For this sheet I ran r2SCAN calculations in VASP on 7 crystals of space group P4_2nm. The table gives the resulting density and lattice parameter a. I did not calculate the mean atomic mass. It is fixed by the chemical formula alone.

| crystal | mean atomic mass (u) | density (g/cm³) | a (Å) |
|---|---|---|---|
| MnO2 | 28.98 | 5.23 | 4.39 |
| LiVMnF6 | 25.20 | 3.65 | 4.69 |
| MgBiSbO6 | 50.12 | 6.96 | 4.76 |
| VMnCuF6 | 31.49 | 4.21 | 4.79 |
| NaVMnF6 | 26.98 | 3.54 | 4.85 |
| MgB2H8 | 4.91 | 0.96 | 5.77 |
| CdB2H8 | 12.92 | 2.27 | 6.01 |

In this table CdB2H8 has the largest lattice parameter a, 6.01 Å, and MnO2 the smallest, 4.39 Å. Crystals with a larger lattice parameter a mostly have a lower density. One counterexample is MgBiSbO6 compared with MnO2. Its lattice parameter a is larger (4.76 Å versus 4.39 Å), while its density is higher (6.96 g/cm³ versus 5.23 g/cm³). Nearly the same lattice parameter a does not mean the same density here: MgBiSbO6 has 4.76 Å and 6.96 g/cm³, VMnCuF6 has 4.79 Å and 4.21 g/cm³. The 4 crystals that contain manganese have a mean lattice parameter a of 4.68 Å. For the others the mean is 5.51 Å.